# Crystals that contain cobalt: elastic constant C44 and elastic constant C12

For 7 crystals that contain cobalt, the elastic constant C44 and elastic constant C12 given here were computed at the SevenNet-l3i5 level using SevenNet.

| crystal | C44 (GPa) | C12 (GPa) |
|---|---|---|
| CoNi3Cu8 (Pm-3m) | 3 | 125.0 |
| Co4NiGe10 (I4/mmm) | 25 | 95.0 |
| TiCoSi (half-Heusler) | 42 | 158.8 |
| Zn3Co (P4_2/mnm) | 46 | 87.1 |
| Hf3Co3Si2Ge (P-6) | 78 | 130.3 |
| Fe3Co10Pt (P3m1) | 103 | 9.2 |
| FeCoNi3Pt3 (P-4m2) | 117 | 227.3 |

The elastic constant C12 is highest for FeCoNi3Pt3 and lowest for Fe3Co10Pt, with values of 227.3 GPa and 9.2 GPa respectively. No clear relation between the elastic constant C12 and the elastic constant C44 is apparent in this table.